What follows are the calculated volume per atom, density and minimum direct gap of 17 crystals of space group R-3m. The method was LDA, and the program was GPAW. No calculation was needed for the mean atomic mass. The chemical formula fixes it.

```
crystal  volume per atom (Å³)  density (g/cm³)  minimum direct gap (eV)  mean atomic mass (u)
B                       6.957            2.580                    1.697                 10.81
GaAlN2                  8.736            5.926                    2.822                 31.18
KInO2                  16.163            4.775                    0.770                 46.48
NaBiF4                 14.031            6.074                    4.446                 51.33
ZnSnN2                 10.748            8.193                    0.782                 53.03
KLaS2                  27.060            3.715                    2.614                 60.53
LiYSe2                 21.491            4.902                    2.501                 63.45
RbLaO2                 18.691            5.694                    3.196                 64.09
NaTlO2                 12.850            8.380                    0.860                 64.84
NaLuS2                 20.284            5.364                    2.931                 65.52
LaAgO2                 18.422            6.282                    2.840                 69.69
AlAuS2                 18.630            6.419                    1.913                 72.02
MgCdSe2                20.641            5.926                    0.674                 73.66
InAuS2                 22.753            6.859                    1.000                 93.98
Ag2ICl                 22.454            6.990                    0.227                 94.52
InTlS2                 22.547            7.058                    0.932                 95.83
Pb2TeS                 28.297            8.422                    0.274                143.51
```

There is a clear tendency here. The volume per atom is usually larger when the mean atomic mass is higher. AlAuS2 and KLaS2 go against this tendency. AlAuS2 has the higher mean atomic mass, 72.02 u against 60.53 u. Yet its volume per atom is smaller, 18.630 Å³ against 27.060 Å³. Crystals that contain sulfur number 6 here. They have a mean volume per atom of 23.262 Å³, while the others have one of 15.562 Å³.